We calculated densities of states near the Fermi level for 12 crystals that contain silicon with WC, running Elk. The values follow. The structures used here had been relaxed with r2SCAN. Mean atomic masses come from the formulas, not from the calculations.

```
crystal   structure  DOS within 0.2 eV of the Fermi level (states/eV per atom)  mean atomic mass (u)
ZrSi           Cmmm                                                       0.48                  59.7
LaRhSi3        I4mm                                                       0.36                  65.2
Zr2TaSi2     P4/mbm                                                       0.42                  83.9
CoPdSi4      P4/mmm                                                       0.22                  46.3
NbSi2        P6_422                                                       0.38                  49.7
SiSn      NiAs type                                                       0.51                  73.4
Si3C          P-4m2                                                       0.12                  24.1
TaSi2        P6_422                                                       0.35                  79.0
Pd2Si      P6_3/mmc                                                       0.46                  80.3
ZrSi           Pnma                                                       0.27                  59.7
CoNiSi2      Pmc2_1                                                       0.34                  43.4
WSi2       fluorite                                                       0.73                  80.0
```

- WSi2 has the highest density of states near the Fermi level in the table, 0.73 states/eV per atom. The lowest belongs to Si3C, with 0.12 states/eV per atom.
- A higher density of states near the Fermi level tends to go with a higher mean atomic mass, though not without exceptions.
- An exception is ZrSi (Cmmm). Its density of states near the Fermi level, 0.48 states/eV per atom, is higher than that of TaSi2, 0.35 states/eV per atom, but its mean atomic mass, 59.7 u, is lower than the 79.0 u of TaSi2.
- The tendency likewise fails for SiSn against Zr2TaSi2: a higher density of states near the Fermi level (0.51 states/eV per atom against 0.42 states/eV per atom) goes with a lower mean atomic mass (73.4 u against 83.9 u).